I calculated the density of states near the Fermi level and work function of 12 films that contain sulfur with LDA, using CP2K, and collect the results in the table below. The structures used here had been relaxed with PBEsol in advance.

```
crystal         crystal structure                   film  DOS within 0.2 eV of the Fermi level (states/eV per atom)  work function (eV)
Zr2CS(11-20)             P6_3/mmc                  6.8 Å                                                       0.54                3.71
ZrTiS2(110)                  P4mm                  4.9 Å                                                       0.68                3.73
Mn2ZnS3(001)                 Immm                 21.4 Å                                                       0.48                3.91
Ga3SbS4(100)               I4/mmm                 13.5 Å                                                       0.37                4.42
Ti9S2O7(10-11)                  –  7 Å, S at the surface                                                       0.71                4.46
MnCdSeS(11-20)                R3m                  5.7 Å                                                       0.35                4.54
TiNiS2(010)                  Imm2                  5.6 Å                                                       1.10                4.81
TlNi2S2(101)               I4/mmm                 10.7 Å                                                       0.91                4.95
NiCuSe2S2(110)               P2/m                  5.8 Å                                                       0.60                5.14
MgNi4S6(0001)                 R-3                 16.0 Å                                                       0.68                5.16
MnS2(001)                   Fd-3m                  9.3 Å                                                       0.41                5.43
Cu3SO2(101)                     –  8 Å, S at the surface                                                       0.54                5.46
```

Of the crystals in the table, TiNiS2(010) has the highest density of states near the Fermi level, 1.10 states/eV per atom, and MnCdSeS(11-20) has the lowest, 0.35 states/eV per atom. In this table I find no clear relation between the density of states near the Fermi level and the work function.